**A table of refractive index, birefringence and minimum direct gap for crystals that contain oxygen**

I ran LDA calculations in Quantum ESPRESSO for 13 crystals that contain oxygen, and the table below gives the refractive index, birefringence and minimum direct gap that came out of them. The crystal structures themselves had been relaxed beforehand with PBEsol. The mean atomic mass follows from the formula of each crystal and is not one of the calculated results.

| crystal | structure | long-wavelength refractive index | birefringence, extraordinary less ordinary index | mean atomic mass (u) | minimum direct gap (eV) |
|---|---|---|---|---|---|
| SiO2 | P3_121 | 1.580 | 0.0095 | 20.0 | 5.896 |
| LiBO2 | I-42d | 1.721 | 0.0203 | 12.4 | 7.172 |
| NaSbO3 | R-3 | 1.839 | -0.2338 | 38.5 | 2.874 |
| SrHfO3 | R3m | 2.090 | -0.0014 | 62.8 | 4.055 |
| La2O3 | P-3m1 | 2.200 | -0.0150 | 65.2 | 3.837 |
| ZrO2 | P4_2/mnm | 2.268 | 0.1406 | 41.1 | 3.554 |
| ZrHfO4 | P-4m2 | 2.304 | -0.1116 | 55.6 | 4.324 |
| KNbO3 | R3m | 2.353 | -0.0870 | 36.0 | 2.988 |
| SrTiO3 | R3m | 2.495 | -0.0189 | 36.7 | 2.278 |
| SrTiO3 | cubic perovskite | 2.507 | 0.0000 | 36.7 | 2.175 |
| BaTiO3 | cubic perovskite | 2.609 | 0.0000 | 46.6 | 1.848 |
| PbTiO3 | P4mm | 2.678 | -0.1129 | 60.6 | 2.182 |
| TiO2 | P4_2/nmc | 2.846 | -0.4470 | 26.6 | 2.417 |

The refractive index and the minimum direct gap broadly run against each other here, so that a higher refractive index usually comes with a smaller minimum direct gap. ZrHfO4 and NaSbO3 go against the trend. With a refractive index of 2.304, ZrHfO4 lies above NaSbO3 at 1.839, while its minimum direct gap is larger, at 4.324 eV against 2.874 eV.